Point defects in crystals that contain germanium: distance to the site's neighbours and change in volume per atom

We report here the distance to the site's neighbours and change in volume per atom of 8 point defects in crystals that contain germanium. Each value comes from a PBEsol calculation run in GPAW 26.7.0.

| crystal | crystal structure | defect | mean distance to neighbours (Å) | change in volume (%) |
|---|---|---|---|---|
| Si7Ge5 | P3m1 | 20% Al | 2.50 | 0.5 |
| SiGe7 | P3m1 | Ga-doped, cell of 48 atoms | 2.45 | 0.3 |
| SiGe | wurtzite | 5.56% As | 2.44 | 0.0 |
| Si3Ge9Sn4 | P3m1 | 8.33% In | 2.59 | −0.1 |
| WMoSi3Ge | P4mm | 16.7% In, +0.75% biaxial strain in the (001) plane | 2.73 | 3.5 |
| Si4Ge | R-3m | 12.5% Ga | 2.45 | 1.7 |
| Ge11Sn5 | P3m1 | 20% Bi | 2.77 | 2.3 |
| Si2GeSn | Pmm2 | 12.5% B, +1.5% biaxial strain in the (001) plane | 2.19 | −2.7 |

The change in volume per atom and the distance to the site's neighbours tend to rise together: a larger change in volume per atom usually comes with a larger distance to the site's neighbours. An exception is found in Si4Ge with 12.5% Ga and Si3Ge9Sn4 with 8.33% In. The change in volume per atom is 1.7 % for Si4Ge with 12.5% Ga and −0.1 % for Si3Ge9Sn4 with 8.33% In, so Si4Ge with 12.5% Ga has the larger change in volume per atom, while its distance to the site's neighbours, 2.45 Å, is smaller than that of Si3Ge9Sn4 with 8.33% In, 2.59 Å. The largest change in volume per atom in the table belongs to WMoSi3Ge with 16.7% In, at 3.5 %, and the smallest to Si2GeSn with 12.5% B, at −2.7 %.